Crystals that contain arsenic: volume per atom, elastic constant C13 and elastic constant C12

The table lists the volume per atom, elastic constant C13 and elastic constant C12 of 12 crystals that contain arsenic, which we calculate with PET-MAD-S 1.6 in UPET 0.3.1.

```
crystal      structure  volume per atom (Å³)  C13 (GPa)  C12 (GPa)
B4As2PN            R3m                 11.27       52.1      177.1
Ag4AsH            R-3m                 15.88       69.3       91.7
GaBAsP            P3m1                 16.79       47.7       42.2
Hf2AsP        P6_3/mmc                 18.65      107.9       86.7
Al2In4As3N3       P3m1                 19.60       64.2       67.2
AlGaInAs3         I4mm                 21.62       33.2       66.1
AlTlAs2         P4/mmm                 22.47       33.6       40.3
Al3Ga2As5          R3m                 22.88       32.1       40.1
AlGaSbAs           R3m                 25.84       29.6       36.9
In4SbAs2P          R3m                 29.22       31.9       37.8
In3SbAs2         I-4m2                 30.48       41.3       24.6
RbAsTe2         P4/mbm                 36.75        7.7       14.0
```

A higher elastic constant C12 tends to go with a smaller volume per atom in this set. One exception involves Al2In4As3N3 and GaBAsP. The elastic constant C12 of Al2In4As3N3 is higher (67.2 GPa against 42.2 GPa), but its volume per atom is larger (19.60 Å³ against 16.79 Å³). Of all entries, B4As2PN has the highest elastic constant C12, at 177.1 GPa, and RbAsTe2 has the lowest, at 14.0 GPa. The 4 crystals that contain phosphorus have a mean elastic constant C12 of 86.0 GPa, the others one of 47.6 GPa.